For 6 crystals of space group P6/mmm we give the net spin moment per atom, mean nearest-neighbour distance and density. All values were computed with PBEsol using VASP 6.6.1.

| crystal | net moment per atom (μB) | mean nearest-neighbour distance (Å) | density (g/cm³) |
|---|---|---|---|
| PrZn3Si2 | 0.4 | 2.6471 | 6.4 |
| EuAl3Ru2 | 1.2 | 2.6470 | 7.0 |
| FeCoSn2 | 0.4 | 2.5813 | 8.7 |
| YNi3Rh2 | 0.1 | 2.5390 | 9.0 |
| TiAl6Co6 | 0.2 | 2.4426 | 5.8 |
| AlFe2 | 0.0 | 2.3858 | 6.5 |

Where the mean nearest-neighbour distance is larger, the net spin moment per atom is mostly larger too. The tendency does not hold for PrZn3Si2 and EuAl3Ru2. Although PrZn3Si2 has the larger mean nearest-neighbour distance of the two (2.6471 Å, 2.6470 Å), its net spin moment per atom of 0.4 μB is smaller than the 1.2 μB of EuAl3Ru2.